### Crystals of space group P6/mmm: density of states near the Fermi level, maximum zone-centre phonon frequency without LO shift and Fermi velocity

Calculated density of states near the Fermi level, maximum zone-centre phonon frequency without LO shift and Fermi velocity are tabulated for 7 crystals of space group P6/mmm. Calculations were done with PBEsol in GPAW 26.7.0. Mean atomic masses are taken from the formulas, not from the calculations.

```
crystal,DOS within 0.2 eV of the Fermi level (states/eV per atom),"max. phonon at Γ, no LO shift (cm⁻¹)",mean Fermi velocity (×10⁵ m/s),mean atomic mass (u)
LaNi2,1.108,247.7,2.178,85.4
LuB2,0.288,705.3,6.920,65.5
YAg2,0.701,171.5,5.057,101.5
Hf,0.804,120.7,3.544,178.5
MnB2,0.309,880.2,4.987,25.5
LiAu2,0.262,209.5,11.671,133.6
Ta,1.050,152.9,4.533,180.9
```

A tendency is seen: as the density of states near the Fermi level rises, the Fermi velocity mostly falls. The trend is not followed by YAg2 and MnB2. The density of states near the Fermi level of YAg2 is higher (0.701 states/eV per atom, against 0.309 states/eV per atom for MnB2), while the Fermi velocity of YAg2, at 5.057 ×10⁵ m/s, is higher than the 4.987 ×10⁵ m/s of MnB2. Of all entries, LaNi2 has the highest density of states near the Fermi level (1.108 states/eV per atom) and LiAu2 the lowest (0.262 states/eV per atom).